Using SevenNet 0.13.0 with SevenNet-l3i5, the volume per atom, density and lattice parameter c were calculated for 18 crystals with the rutile structure. The table below shows what came out. The mean atomic mass in the table comes from the formula of each crystal, not from the calculations.

| crystal | mean atomic mass (u) | volume per atom (Å³) | density (g/cm³) | c (Å) |
|---|---|---|---|---|
| SiO2 | 20.0 | 8.04 | 4.14 | 2.693 |
| TaO2 | 71.0 | 12.01 | 9.81 | 2.892 |
| GeO2 | 34.9 | 9.73 | 5.95 | 2.908 |
| MnO2 | 29.0 | 9.73 | 4.95 | 2.946 |
| MgF2 | 20.8 | 11.30 | 3.05 | 3.088 |
| NiF2 | 32.2 | 11.49 | 4.66 | 3.118 |
| IrO2 | 74.7 | 10.98 | 11.30 | 3.190 |
| OsO2 | 74.1 | 10.97 | 11.21 | 3.220 |
| HfO2 | 70.2 | 12.72 | 9.16 | 3.227 |
| PtO2 | 75.7 | 11.44 | 10.99 | 3.251 |
| MnF2 | 31.0 | 13.79 | 3.73 | 3.348 |
| TeO2 | 53.2 | 14.79 | 5.97 | 3.424 |
| OsS2 | 84.8 | 17.43 | 8.08 | 3.544 |
| CdF2 | 50.1 | 16.07 | 5.18 | 3.558 |
| CaF2 | 26.0 | 16.39 | 2.64 | 3.591 |
| OsSe2 | 116.1 | 20.73 | 9.30 | 3.785 |
| SnF2 | 52.2 | 19.50 | 4.45 | 3.801 |
| CaBr2 | 66.6 | 34.56 | 3.20 | 4.409 |

Among these crystals, the lattice parameter c is largest for CaBr2, where it reaches 4.409 Å. It is smallest for SiO2, at 2.693 Å. There is a tendency in the table: where the volume per atom is larger, the lattice parameter c is usually larger as well. It is a tendency, not a strict law, so some crystals may not follow it. TaO2 does not follow this pattern. Its volume per atom of 12.01 Å³ is larger than the 10.97 Å³ of OsO2, yet its lattice parameter c, 2.892 Å, is smaller than that of OsO2 (3.220 Å). Taking the mean lattice parameter c over the 9 crystals that contain oxygen gives 3.083 Å. For the remaining crystals, the mean is 3.582 Å. A simple series shows a clear trend. In OsO2 3.220 Å, OsS2 3.544 Å, OsSe2 3.785 Å, one element is replaced by the next one down its group, and each replacement raises the lattice parameter c.